Calculations with PBE in Quantum ESPRESSO 7.5 supply the birefringence and volume per atom of 8 crystals of four elements, and the table collects the results.

```
crystal     structure  birefringence, extraordinary less ordinary index  volume per atom (Å³)
Cs2NaLaCl6      Fm-3m                                             0.000                34.874
CsRbHfF6         P3m1                                            -0.018                19.905
CsRbCd2F6       Fm-3m                                             0.000                18.606
Ba2YBiO6        Fm-3m                                             0.000                16.377
KLi2AgF4          I-4                                            -0.013                14.248
Sr2ZrTiO6       Fm-3m                                             0.000                13.312
CaLiAlF6        P-31c                                             0.001                12.119
ZrSi4GeN8         I-4                                             0.003                10.995
```

Crystals with a larger volume per atom tend to have a lower birefringence, although this is a tendency rather than a strict rule. A counterexample is provided by Cs2NaLaCl6, whose volume per atom of 34.874 Å³ is larger than the 14.248 Å³ of KLi2AgF4, while its birefringence (0.000) is nevertheless higher than the -0.013 of KLi2AgF4. The birefringence ranges from -0.018 for CsRbHfF6 up to 0.003 for ZrSi4GeN8, so these two crystals mark the lowest and the highest birefringence in the table. A mean birefringence of -0.007 is found for the 4 crystals that contain fluorine, against 0.001 for all the rest.